For 16 films that contain iodine, the band gap, electron affinity and ionisation energy below were calculated with HSE06@PBE in GPAW. A separate method, PBEsol, was used to relax the structures first.

| crystal | crystal structure | film | band gap (eV) | electron affinity (eV) | ionisation energy (eV) |
|---|---|---|---|---|---|
| Cs2SnI4Br2(110) | Imm2 | 19.8 Å | 1.21 | 5.05 | 6.3 |
| BaSrPI(11-20) | R3m | 6.9 Å | 1.40 | 2.06 | 3.5 |
| InI(010) | – | 12 Å, In at the surface | 1.80 | 2.99 | 4.8 |
| CsRbSiI5Br(010) | Imm2 | 4.0 Å | 1.85 | 4.24 | 6.1 |
| PbI2(001) | rutile | 7.1 Å | 2.25 | 3.76 | 6.0 |
| Na3Ag2I5(110) | – | 11 Å, Ag at the surface | 2.82 | 4.10 | 6.9 |
| Ag2IBr(11-20) | R3m | 6.7 Å | 2.99 | 3.58 | 6.6 |
| Mg3H2I2Cl2(100) | – | 7 Å, I at the surface | 3.37 | 2.85 | 6.2 |
| Zn2AsI(11-20) | P3m1 | 4.2 Å | 3.46 | 2.76 | 6.2 |
| Sn2IF3(110) | Cmcm | 4.1 Å | 3.56 | 2.57 | 6.1 |
| Rb3I2Br(110) | P4/mmm | 6.0 Å | 4.33 | 1.47 | 5.8 |
| Li2HIO(001) | Pnma | 13.0 Å | 4.82 | 1.71 | 6.5 |
| Cs2RbI3(110) | I4/mmm | 15.1 Å | 4.84 | 1.31 | 6.2 |
| KI(001) | rock salt | 7.0 Å | 4.98 | 1.47 | 6.5 |
| LiI(001) | – | 15 Å, Li at the surface | 5.20 | 1.36 | 6.6 |
| CaICl(111) | – | 8 Å, I at the surface | 5.59 | 2.15 | 7.7 |

Crystals with a larger electron affinity mostly have a smaller band gap. Compare Ag2IBr(11-20) and BaSrPI(11-20): Ag2IBr(11-20) has the larger electron affinity (3.58 eV, 2.06 eV), but the larger band gap (2.99 eV, 1.40 eV). The largest electron affinity belongs to Cs2SnI4Br2(110), at 5.05 eV, and the smallest electron affinity to Cs2RbI3(110), at 1.31 eV.